**Table of surface energy, maximum atomic spin moment, work function and density of states near the Fermi level for films with (001) faces**

All values in the table come from PBE calculations in GPAW, and they cover the surface energy, maximum atomic spin moment, work function and density of states near the Fermi level of 9 films with (001) faces.

| crystal | crystal structure | film | surface energy (J/m²) | max. spin moment of an atom (μB) | work function (eV) | DOS within 0.2 eV of the Fermi level (states/eV per atom) |
|---|---|---|---|---|---|---|
| Co3Ir2(001) | Immm | 12.9 Å | 2.75 | 1.756 | 4.9 | 1.444 |
| Fe2Ni(001) | I4/mmm | 16.6 Å | 2.48 | 2.784 | 4.6 | 0.892 |
| Fe(001) | fcc | 5.2 Å | 2.14 | 2.680 | 4.8 | 0.951 |
| MnSi(001) | P2_13 | 9.0 Å | 2.05 | 2.734 | 4.2 | 0.541 |
| Mn2SiGe(001) | P2_1 | 4.6 Å | 1.46 | 2.804 | 4.4 | 0.650 |
| Cr3S4(001) | C2/m | 5.4 Å | 1.00 | 2.353 | 5.3 | 0.714 |
| VO2(001) | rutile | 5.7 Å | 0.98 | 1.112 | 4.9 | 0.499 |
| Sr2CrO4(001) | I4/mmm | 19.1 Å | 0.57 | 1.795 | 2.6 | 0.417 |
| CrGeTe2(001) | Pnnm | 4.1 Å | 0.20 | 3.422 | 4.3 | 0.254 |

On the whole, the surface energy rises with the density of states near the Fermi level in this table. Cr3S4(001) doesn't follow this. Its density of states near the Fermi level is higher than that of MnSi(001) (0.714 states/eV per atom against 0.541 states/eV per atom), yet its surface energy, 1.00 J/m², is lower than the 2.05 J/m² of MnSi(001). Co3Ir2(001) has the highest density of states near the Fermi level in the table, at 1.444 states/eV per atom, and CrGeTe2(001) the lowest, at 0.254 states/eV per atom.